## Computed density of states near the Fermi level, density and volume per atom for a set of crystals that contain iridium

Listed below are 9 crystals that contain iridium with their density of states near the Fermi level, density and volume per atom. All values were computed with PBEsol using VASP 6.6.1.

```json
[
  {"crystal": "Pd2PtIrSi4 (Pm)", "DOS within 0.2 eV of the Fermi level (states/eV per atom)": 0.2, "density (g/cm³)": 10.18, "volume per atom (Å³)": 14.53},
  {"crystal": "Al6PtIr2 (Pmmm)", "DOS within 0.2 eV of the Fermi level (states/eV per atom)": 0.4, "density (g/cm³)": 8.02, "volume per atom (Å³)": 17.05},
  {"crystal": "Nb2Co3Ir3 (P-4m2)", "DOS within 0.2 eV of the Fermi level (states/eV per atom)": 0.7, "density (g/cm³)": 14.77, "volume per atom (Å³)": 13.20},
  {"crystal": "CoIrSi (P6_3/mmc)", "DOS within 0.2 eV of the Fermi level (states/eV per atom)": 0.7, "density (g/cm³)": 13.03, "volume per atom (Å³)": 11.86},
  {"crystal": "Cu5Ir3 (Cmm2)", "DOS within 0.2 eV of the Fermi level (states/eV per atom)": 0.7, "density (g/cm³)": 14.69, "volume per atom (Å³)": 12.64},
  {"crystal": "IrRe3 (I4/mmm)", "DOS within 0.2 eV of the Fermi level (states/eV per atom)": 0.7, "density (g/cm³)": 21.66, "volume per atom (Å³)": 14.39},
  {"crystal": "IrRu3 (P-3m1)", "DOS within 0.2 eV of the Fermi level (states/eV per atom)": 0.8, "density (g/cm³)": 15.22, "volume per atom (Å³)": 13.51},
  {"crystal": "TiAlIr4 (F-43m)", "DOS within 0.2 eV of the Fermi level (states/eV per atom)": 0.8, "density (g/cm³)": 14.95, "volume per atom (Å³)": 15.62},
  {"crystal": "Cu6PtIr3 (P-6m2)", "DOS within 0.2 eV of the Fermi level (states/eV per atom)": 0.9, "density (g/cm³)": 14.85, "volume per atom (Å³)": 12.89}
]
```

A higher density mostly goes with a higher density of states near the Fermi level in these crystals. A deviation: IrRe3 has density 21.66 g/cm³ and density of states near the Fermi level 0.7 states/eV per atom, while Cu6PtIr3 has density 14.85 g/cm³ and density of states near the Fermi level 0.9 states/eV per atom. Although the density of IrRe3 is higher, its density of states near the Fermi level is lower. Averaged over the 3 crystals that contain platinum, the density is 11.02 g/cm³. The average over the others is 15.72 g/cm³.